Minimum direct gaps of crystals that contain gallium

I ran PBEsol calculations in Quantum ESPRESSO 7.5 for 15 crystals that contain gallium, and the table gives the resulting minimum direct gaps. The mean atomic mass was not a result of the calculations but followed from the formula.

| crystal | structure | mean atomic mass (u) | minimum direct gap (eV) |
|---|---|---|---|
| NaGaF4 | R-3m | 28.12 | 4.92 |
| Al4GaB3P8 | Cm | 28.62 | 0.76 |
| Sc2Al3Ga3N8 | Pm | 30.76 | 2.82 |
| Al2Ga3N5 | I-4m2 | 33.32 | 2.56 |
| ScGaN2 | Pmc2_1 | 35.67 | 2.54 |
| YSc3GaN5 | R3m | 36.35 | 1.18 |
| Al5GaAg6O12 | P-31m | 43.49 | 1.54 |
| Al2GaIn2P5 | C2 | 50.82 | 1.76 |
| YGaInN3 | C2/m | 52.58 | 0.91 |
| GaAlAs2 | Pmc2_1 | 61.64 | 0.98 |
| Ga4As3P | P-4m2 | 66.83 | 0.72 |
| AlGa3SbAs2P | Pm | 67.34 | 0.43 |
| AlGa3InAs5 | Imm2 | 72.56 | 0.36 |
| Ga4Sb2AsP | Cm | 78.54 | 0.16 |
| Al3GaInSb5 | Imm2 | 87.43 | 0.55 |

The minimum direct gap ranged from 0.16 eV for Ga4Sb2AsP up to 4.92 eV for NaGaF4. Crystals with a larger minimum direct gap mostly had a lower mean atomic mass.

This did not hold for Al2GaIn2P5 compared with Al4GaB3P8. With a larger minimum direct gap of 1.76 eV against 0.76 eV, Al2GaIn2P5 still had a higher mean atomic mass, 50.82 u against 28.62 u. Taking only the 5 crystals that contain arsenic, I got a mean minimum direct gap of 0.53 eV. The others gave a mean of 1.95 eV.